Calculated values of the change in volume per atom, substitution energy and distance to the site's neighbours are presented for 8 selenium-doped crystals. The calculations were carried out with UPET at the PET-OMat-S level.

```
crystal      crystal structure                                                                defect  change in volume (%)  substitution energy (eV)  mean distance to neighbours (Å)
Na4HgP2                   R-3m                                            Se-doped, cell of 28 atoms                  0.87                    -1.046                             2.56
In3Sb2As                  Imm2                                            Se-doped, cell of 30 atoms                  1.07                    -0.475                             2.83
AlAs                     I-4m2     Se-doped, −1% biaxial strain in the (001) plane, cell of 54 atoms                 -0.08                    -0.300                             2.56
CdGeP2                   I-42d                                            Se-doped, cell of 32 atoms                  1.37                    -0.106                             2.66
Al2AsP                    P3m1  Se-doped, +1.2% biaxial strain in the (0001) plane, cell of 36 atoms                  0.17                     0.093                             2.58
Al7Sb3As2P2                R3m                                            Se-doped, cell of 42 atoms                  0.33                     0.115                             2.62
BeCd3S4                  P-43m                                            Se-doped, cell of 32 atoms                  0.93                     0.192                             2.30
GaBSb2                     R3m                                            Se-doped, cell of 28 atoms                  0.87                     0.556                             2.65
```

Within this set, the distance to the site's neighbours shows no evident dependence on the substitution energy. Se-doped GaBSb2 shows the highest substitution energy of the set (0.556 eV). At the other end lies Se-doped Na4HgP2, with -1.046 eV.

The defects are neutral throughout, and the reported energies assume exchange of atoms with the pure elements.